Below are the band gap and net spin moment per atom of 6 crystals of three elements. None of these numbers are measured. They come from PBE0 calculations done in the unnamed plane-wave code. For the structures themselves, a relaxation with rVV10 was done first, and these calculations start from it. The mean atomic mass is listed for reference. It is fixed by the formula rather than computed.

| crystal | band gap (eV) | mean atomic mass (u) | net moment per atom (μB) |
|---|---|---|---|
| TiFeCl6 (R3) | 2.541 | 40 | 0.5 |
| CdNiCl4 (C2/m) | 5.113 | 52 | 0.3 |
| TiGaCl6 (R3) | 2.879 | 41 | 0.1 |
| CoH2O2 (C2/m) | 4.545 | 19 | 0.0 |
| MnH2O2 (C2/m) | 3.889 | 18 | 0.0 |
| NiH2O2 (C2/m) | 5.221 | 19 | 0.0 |

On the whole, the net spin moment per atom rises along with the mean atomic mass: where the mean atomic mass is higher, the net spin moment per atom is usually larger too. CdNiCl4 goes against this. Its mean atomic mass is higher than that of TiFeCl6 (52 u against 40 u), yet its net spin moment per atom is smaller (0.3 μB against 0.5 μB). The mean net spin moment per atom is 0.3 μB for the 3 crystals that contain chlorine and 0.0 μB for all the others.